### Fermi velocity and density of states near the Fermi level of crystals that contain zirconium

The following table gives calculated Fermi velocity and density of states near the Fermi level for 11 crystals that contain zirconium. The calculations used revTPSS and were carried out in VASP. Before these calculations, all structures had been relaxed with PBE. The mean atomic mass is listed for reference only. It is taken from the formula and was not calculated.

\begin{tabular}{lrrrr}
\hline
crystal & structure & mean Fermi velocity (×10⁵ m/s) & DOS within 0.2 eV of the Fermi level (states/eV per atom) & mean atomic mass (u) \\
\hline
ZrNi & CsCl type & 4.281 & 1.16 & 75 \\
ZrAl & CsCl type & 3.505 & 1.10 & 59 \\
ZrRh & CsCl type & 5.451 & 0.96 & 97 \\
ZrCo & CsCl type & 4.799 & 0.68 & 75 \\
ZrH & P4\_2/mmc & 3.669 & 0.52 & 46 \\
ZrVCN & R3m & 4.012 & 0.45 & 42 \\
ZrTiN2 & P4/mmm & 7.173 & 0.42 & 42 \\
ZrCrN2 & P4/mmm & 5.609 & 0.36 & 43 \\
ZrNbCN & R3m & 6.624 & 0.33 & 53 \\
ZrHfN2 & P4/mmm & 9.942 & 0.32 & 74 \\
ZrHfCN & R3m & 8.503 & 0.24 & 74 \\
\hline
\end{tabular}

The Fermi velocity spans a range from 3.505 ×10⁵ m/s for ZrAl up to 9.942 ×10⁵ m/s for ZrHfN2. Sorting by density of states near the Fermi level and by Fermi velocity gives broadly opposite orders, since crystals with a higher density of states near the Fermi level tend to have a lower Fermi velocity. When ZrRh and ZrVCN are compared, the tendency is reversed: ZrRh has the higher density of states near the Fermi level, 0.96 states/eV per atom against 0.45 states/eV per atom, yet its Fermi velocity is higher, 5.451 ×10⁵ m/s against 4.012 ×10⁵ m/s. Group the rows into the 6 crystals that contain nitrogen and the rest. The first group has a mean Fermi velocity of 6.977 ×10⁵ m/s, the second a mean of 4.341 ×10⁵ m/s.